For 9 crystals that contain calcium, the formation energy and band gap were calculated with LDA using CP2K. The results are collected in the following table. Mean atomic masses are included for reference. They follow from the formula and are not outputs of the calculations.

| crystal | structure | formation energy (eV/atom) | band gap (eV) | mean atomic mass (u) |
|---|---|---|---|---|
| Rb2CaSnBrCl5 | Amm2 | -1.9639 | 2.5 | 59 |
| Ca3ZnO4 | Imm2 | -2.6974 | 2.3 | 31 |
| CaGaAsO | P6_3mc | -1.7422 | 1.6 | 50 |
| Ca4TeSe3 | Pm-3m | -1.9951 | 1.6 | 66 |
| Ca3GeS | Imma | -1.1855 | 0.5 | 45 |
| Ca3Ga3Ge2SnH3 | R3 | -0.5246 | 0.3 | 50 |
| CaAgAs | P-62m | -0.8680 | 0.0 | 74 |
| CaZnAsBr | R3m | -0.6717 | 0.0 | 65 |
| CaO2 | I4_1/amd | -1.4635 | 0.0 | 24 |

In general, the band gap is smaller where the formation energy is higher, with some exceptions. One departure from the trend concerns Ca3Ga3Ge2SnH3 and CaAgAs. With a formation energy of -0.5246 eV/atom, Ca3Ga3Ge2SnH3 lies above CaAgAs at -0.8680 eV/atom, but its band gap, 0.3 eV, is larger than that of CaAgAs, 0.0 eV.